For 19 crystals of 5 elements, effective hole mass and band gap were calculated with r2SCAN in VASP and are tabulated below. Relaxation of the structures was done earlier with PBEsol. The mean atomic mass is taken from the formula rather than computed.

| crystal | structure | hole mass (mₑ) | mean atomic mass (u) | band gap (eV) |
|---|---|---|---|---|
| Cs2SnPbBr3Cl3 | Pmmm | 0.120 | 93.8 | 1.2 |
| Mg8Hg4Te7Se4S | P3m1 | 0.238 | 93.2 | 0.7 |
| LiZnPTe2Se2 | C2 | 0.613 | 73.8 | 1.1 |
| ZrHfTiPb3O9 | P3m1 | 0.693 | 72.2 | 3.2 |
| BaZrHfPbO6 | I-4 | 1.186 | 71.0 | 3.9 |
| Mg8Hg4TeSe4S7 | P3m1 | 0.314 | 69.4 | 1.1 |
| Al5In3Sb2As2P4 | Cm | 0.242 | 62.3 | 1.0 |
| SrHfTiPbO6 | Pmmm | 0.507 | 61.7 | 2.7 |
| CaZrHfPbO6 | I-4 | 1.216 | 61.3 | 3.9 |
| BaSrTiPbO6 | F-43m | 1.161 | 57.6 | 2.1 |
| Al5Ga2InAs6P2 | Pm | 0.348 | 56.3 | 1.6 |
| Zr2HfTiS6O2 | C2 | 0.753 | 52.8 | 0.9 |
| Cd2Ag2AsPO8 | Amm2 | 1.998 | 48.2 | 0.9 |
| ZrHfSiGeO8 | P2 | 1.523 | 41.5 | 4.8 |
| Lu2TaNbSi4O16 | P-4m2 | 2.463 | 41.3 | 3.3 |
| Y2Al4GaInN8 | C2/m | 0.547 | 36.4 | 1.3 |
| LuY3Si6N8O6 | Cm | 1.512 | 34.1 | 3.3 |
| MgZn2Al2Si3N8 | Pm | 0.993 | 25.3 | 2.6 |
| Ca2MgP2H4O10 | P-1 | 2.977 | 17.4 | 6.4 |

Where the effective hole mass is larger, the mean atomic mass is usually lower. An exception: CaZrHfPbO6 has the larger effective hole mass (1.216 mₑ against 0.547 mₑ for Y2Al4GaInN8) but a higher mean atomic mass (61.3 u against 36.4 u). Similar effective hole mass, different mean atomic mass: Mg8Hg4Te7Se4S has 0.238 mₑ and 93.2 u, Al5In3Sb2As2P4 has 0.242 mₑ and 62.3 u.